**Mean nearest-neighbour distance and formation energy for crystals of space group Pa-3**

The table below gives the mean nearest-neighbour distance and formation energy of 8 crystals of space group Pa-3, which I calculated with MACE-MPA-0 in MACE. The mean atomic mass needs no calculation. I derived it from the formula of each crystal.

```
crystal  mean nearest-neighbour distance (Å)  formation energy (eV/atom)  mean atomic mass (u)
AuSb2                                  2.814                      -0.081                146.83
PtS2                                   2.436                      -0.095                 86.40
InAs                                   2.664                      -0.141                 94.87
PtSe2                                  2.569                      -0.218                117.67
RhTe2                                  2.692                      -0.450                119.37
MnS2                                   2.256                      -0.505                 39.69
VS2                                    2.401                      -0.661                 38.35
AlN                                    1.838                      -1.091                 20.49
```

I see a general tendency for mean nearest-neighbour distance and mean atomic mass to increase together. InAs goes against this. Its mean nearest-neighbour distance is larger than that of PtSe2 (2.664 Å against 2.569 Å), yet its mean atomic mass is lower (94.87 u against 117.67 u). Of all entries, AuSb2 shows the largest mean nearest-neighbour distance (2.814 Å) and AlN the smallest (1.838 Å).